Here we collect 14 crystals that contain vanadium and their volume per atom and density. Every value was calculated with PBEsol, using VASP.

```json
[
  {"crystal": "TiTaNbVO8 (Pmm2)", "volume per atom (Å³)": 17.8, "density (g/cm³)": 3.885},
  {"crystal": "Ti2VWS8 (Cmm2)", "volume per atom (Å³)": 18.1, "density (g/cm³)": 4.479},
  {"crystal": "VP2 (C2/m)", "volume per atom (Å³)": 13.3, "density (g/cm³)": 4.714},
  {"crystal": "VCr2O6 (P-42_1m)", "volume per atom (Å³)": 9.5, "density (g/cm³)": 4.891},
  {"crystal": "VFeN2 (P-4m2)", "volume per atom (Å³)": 9.9, "density (g/cm³)": 5.665},
  {"crystal": "HfTi2VSe8 (P2/m)", "volume per atom (Å³)": 21.0, "density (g/cm³)": 6.317},
  {"crystal": "V4CoRu (P4/mmm)", "volume per atom (Å³)": 14.7, "density (g/cm³)": 6.868},
  {"crystal": "TaVSi4 (C2/m)", "volume per atom (Å³)": 13.5, "density (g/cm³)": 7.047},
  {"crystal": "VCr2 (cubic Laves)", "volume per atom (Å³)": 12.1, "density (g/cm³)": 7.070},
  {"crystal": "VMn3 (Cu3Au type)", "volume per atom (Å³)": 11.0, "density (g/cm³)": 8.137},
  {"crystal": "ThVB4 (Cmmm)", "volume per atom (Å³)": 10.7, "density (g/cm³)": 8.423},
  {"crystal": "Nb3VFe4Sb4 (P-43m)", "volume per atom (Å³)": 16.7, "density (g/cm³)": 8.617},
  {"crystal": "Ta3V2CrC6 (C2/m)", "volume per atom (Å³)": 9.9, "density (g/cm³)": 10.795},
  {"crystal": "Ta3V (Fm-3m)", "volume per atom (Å³)": 16.6, "density (g/cm³)": 14.864}
]
```

For these crystals, knowing the volume per atom tells you little about the density. Density is the mean atomic mass divided by the volume per atom. With the mass in u and the volume in Å³, multiplying by 1.6605 gives g/cm³.